### Mean nearest-neighbour distance and effective electron mass of crystals that contain mercury

The following table covers 6 crystals that contain mercury. Their mean nearest-neighbour distance and effective electron mass are not measured values but results of HISS calculations that I carried out with the unnamed plane-wave code.

| crystal | structure | mean nearest-neighbour distance (Å) | electron mass (mₑ) |
|---|---|---|---|
| Cu2HgSiS4 | I-42m | 2.23 | 0.2 |
| Cu2HgSiSe2S2 | Fmm2 | 2.27 | 0.2 |
| Cu2HgSiSe4 | I-42m | 2.37 | 0.1 |
| MgHg4S5 | I-4m2 | 2.52 | 0.1 |
| Ag2HgSnTe3S | Cc | 2.60 | 0.1 |
| MgHg4Se5 | I-4m2 | 2.63 | 0.1 |

The table shows a general trend of smaller effective electron masses in crystals with larger mean nearest-neighbour distances. Of the crystals in the table, MgHg4Se5 has the largest mean nearest-neighbour distance (2.63 Å) and Cu2HgSiS4 the smallest (2.23 Å).